# Table of defect formation energy, outward shift of the neighbours and maximum shift of a host atom for selenium vacancies in crystals that contain sulfur

For 9 selenium vacancies in crystals that contain sulfur, defect formation energy, outward shift of the neighbours and maximum shift of a host atom were calculated with PET-OMat-S using UPET and are tabulated below.

```
crystal,crystal structure,defect,defect formation energy (eV),mean outward shift of neighbours (Å),max. shift of a host atom (Å)
Mg2SeS,Cm,"Se vacancy (site 2 of 3), cell of 35 atoms",3.870,-0.30,0.401
Al2SeS,–,"Se vacancy, sheet, cell of 35 atoms",2.873,-0.27,0.323
Cd3SeS2,P31m,"Se vacancy, cell of 35 atoms",2.638,-0.27,0.585
Pb2SeS,R-3m,"Se vacancy, cell of 27 atoms",2.234,-0.02,0.219
Mg2Cd4Se3S3,P-3m1,"Se vacancy (site 2 of 2), cell of 35 atoms",1.835,0.11,0.110
Sb4Se5S,–,"Se vacancy (site 2 of 3), sheet, cell of 19 atoms",1.427,-0.07,0.156
Tl3AsSe2S,Cm,"Se vacancy, cell of 27 atoms",1.312,-0.02,0.533
Hf3SnSe2S6,–,"Se vacancy, sheet, cell of 35 atoms",1.123,0.20,0.484
TaSn2Se3S3,–,"Se vacancy (site 1 of 3), sheet, cell of 26 atoms",1.021,0.07,0.610
```

The outward shift of the neighbours ranges from −0.30 Å for the Se vacancy in Mg2SeS to 0.20 Å for the Se vacancy in Hf3SnSe2S6. A larger outward shift of the neighbours tends to go with a lower defect formation energy, with some exceptions. Compared with the Se vacancy in Tl3AsSe2S, the Se vacancy in Mg2Cd4Se3S3 has the larger outward shift of the neighbours (0.11 Å against −0.02 Å), yet its defect formation energy of 1.835 eV is higher than the 1.312 eV of the Se vacancy in Tl3AsSe2S. Each defect is neutral, and its energy assumes exchange of atoms with the pure elements.